## Computed density and maximum zone-centre phonon frequency without LO shift across crystals of four elements

Here are 11 crystals of four elements with their density and maximum zone-centre phonon frequency without LO shift. Every value was computed with MACE-MPA-0, and the runs were done in MACE 0.3.16. Calculations like these don't tell us whether all of these crystals can actually be made, and some of them exist only on paper.

```
crystal     structure  density (g/cm³)  max. phonon at Γ, no LO shift (cm⁻¹)
Mn5PbTe5Se       P3m1              4.9                                   207
YNbNi2Sn2         R3m              7.5                                   250
CoAuSiGe       Pmn2_1              9.8                                   338
MgZnAsBr          R3m              3.6                                   340
CdHgPCl          Pmm2              5.4                                   365
ZrTi6TaSi8       Pmm2              5.4                                   372
TaNbAg2S6      Pmc2_1              4.7                                   423
Zr3HfSi4O4       I4mm              6.5                                   483
SrZrAl2O6         R32              5.2                                   766
ZrSn2PbO6       Fm-3m              7.0                                   781
Mg2TiSnO6        Pmm2              3.7                                   860
```

We see no clear connection between the density and the maximum zone-centre phonon frequency without LO shift across these crystals. Among these crystals, CoAuSiGe has the highest density, at 9.8 g/cm³, while MgZnAsBr has the lowest density, at 3.6 g/cm³.